Calculated work function and surface energy of 16 films that contain silicon are collected in the table. All values were obtained with PBEsol in GPAW.

```
crystal           crystal structure    film  work function (eV)  surface energy (J/m²)
Ba3Al2Si2(100)                 Immm   4.3 Å               2.497                  0.743
SrSi2(110)                 I4_1/amd   6.2 Å               3.371                  0.779
HfVSi(100)                   P4/nmm   7.2 Å               4.192                  2.818
YTaBe2Si2(11-20)              P-3m1   5.6 Å               4.355                  1.896
Ta2V3Si(10-10)             P6_3/mmc   8.4 Å               4.357                  3.111
Ta3Si2Ge4(001)                 C222  13.3 Å               4.389                  2.004
W2SiC(11-20)                  P-6m2   8.9 Å               4.533                  2.860
Pd2SiGe(010)                 P2_1/m   3.5 Å               4.631                  1.291
NiPdSi2(100)                 Pmn2_1  10.2 Å               4.775                  1.793
Si3GeSnC3(11-20)               P3m1   5.0 Å               4.777                  1.216
Si4GeC(11-20)                  P3m1   5.4 Å               4.838                  0.824
SiGePbC(11-20)                 P3m1   5.7 Å               4.848                  0.932
Ni2Si(010)                     Pnma   3.7 Å               4.918                  2.215
Co2PtSi6(10-10)               P-3m1  13.2 Å               4.942                  1.841
PtSi(010)                      Pnma   3.6 Å               5.051                  1.388
PdPtSi(010)                    C2/m   3.9 Å               5.188                  1.610
```

No systematic trend connects the work function with the surface energy in the table. For the 3 crystals that contain platinum, the mean work function is 5.060 eV. The remaining crystals average 4.345 eV.